Calculated minimum direct gaps for crystals of space group P3m1

What you see in the table are the minimum direct gaps of 7 crystals of space group P3m1, calculated with PBE0 using the unnamed code. The crystal structures were relaxed beforehand with PBE, and these calculations start from those structures. The mean atomic mass is not a calculated result. It follows directly from the formula.

```
crystal,minimum direct gap (eV),mean atomic mass (u)
YScAlN3,3.4,33.81
In3As2P,1.0,87.55
YAlInN3,3.7,45.45
HfSi4C5,2.4,35.09
YAlGaN3,3.4,37.94
Ga3As2P,2.1,65.00
Ga2InAs2P,1.2,72.51
```

Of all the crystals here, YAlInN3 has the largest minimum direct gap, at 3.7 eV, and In3As2P has the smallest, at 1.0 eV. In general, a larger minimum direct gap comes with a lower mean atomic mass in this table, with some exceptions. One pair that breaks the pattern is YAlInN3 and HfSi4C5. The minimum direct gap of YAlInN3 is 3.7 eV and that of HfSi4C5 is 2.4 eV, yet the mean atomic mass of YAlInN3, 45.45 u, is higher than the 35.09 u of HfSi4C5.